The table below lists the Poisson's ratio, Debye temperature and density of 11 crystals of space group Cm that contain arsenic, all calculated with SevenNet-0 in SevenNet 0.13.0.

| crystal | Poisson's ratio | elastic Debye temperature (K) | density (g/cm³) |
|---|---|---|---|
| GaIn4Sb3As2 | 0.3447 | 168.24 | 5.4 |
| Ga3InSb2As2 | 0.3231 | 198.86 | 5.3 |
| In3SbAsP | 0.3410 | 181.44 | 5.2 |
| In6Sb2AsP3 | 0.3426 | 181.86 | 5.0 |
| AlIn2As3 | 0.3113 | 230.80 | 4.8 |
| CuAgSi4As6 | 0.3891 | 214.56 | 4.6 |
| Al3In3SbAs4P | 0.3198 | 246.99 | 4.5 |
| Al2In3As2P3 | 0.3070 | 287.18 | 4.3 |
| AsP2N5 | 0.1845 | 665.31 | 4.2 |
| Al6SbAs4P | 0.3078 | 334.84 | 3.5 |
| Al3SbAsP | 0.3235 | 324.16 | 3.5 |

Averaged over the 7 crystals that contain indium, the density is 4.9 g/cm³. For the others, it is 4.0 g/cm³. As a loose trend, the density is lower in those crystals whose Debye temperature is higher. One pair that breaks the pattern is AsP2N5 and Al3SbAsP. Although AsP2N5 has a higher Debye temperature (665.31 K, compared with 324.16 K for Al3SbAsP), its density is higher (4.2 g/cm³, compared with 3.5 g/cm³).